I ran PBE+D3(BJ) calculations in VASP on 8 crystals with the zinc-blende structure to get their volume per atom and density. The table gives the results. The mean atomic mass is determined by the formula and is not a computed result.

\begin{tabular}{lrrr}
\hline
crystal & mean atomic mass (u) & volume per atom (Å³) & density (g/cm³) \\
\hline
SnSe & 98.84 & 38.2 & 4.30 \\
InSb & 118.29 & 35.0 & 5.61 \\
AlAs & 50.95 & 22.8 & 3.71 \\
ZnSe & 72.18 & 22.7 & 5.28 \\
CuCl & 49.50 & 19.0 & 4.32 \\
BAs & 42.87 & 13.6 & 5.24 \\
BP & 20.89 & 11.4 & 3.04 \\
BN & 12.41 & 5.9 & 3.52 \\
\hline
\end{tabular}

SnSe has the largest volume per atom in the table, 38.2 Å³, and BN the smallest, 5.9 Å³. There is a tendency for the volume per atom to be larger in crystals whose mean atomic mass is higher, but it does not hold for every pair. InSb does not fit this: its mean atomic mass is higher than that of SnSe (118.29 u against 98.84 u), yet its volume per atom is smaller (35.0 Å³ against 38.2 Å³). I find the volume per atom increasing at every step of the series BN 5.9 Å³, BP 11.4 Å³, BAs 13.6 Å³. For the 3 entries that contain boron, the mean volume per atom comes to 10.3 Å³, compared with 27.5 Å³ for all others.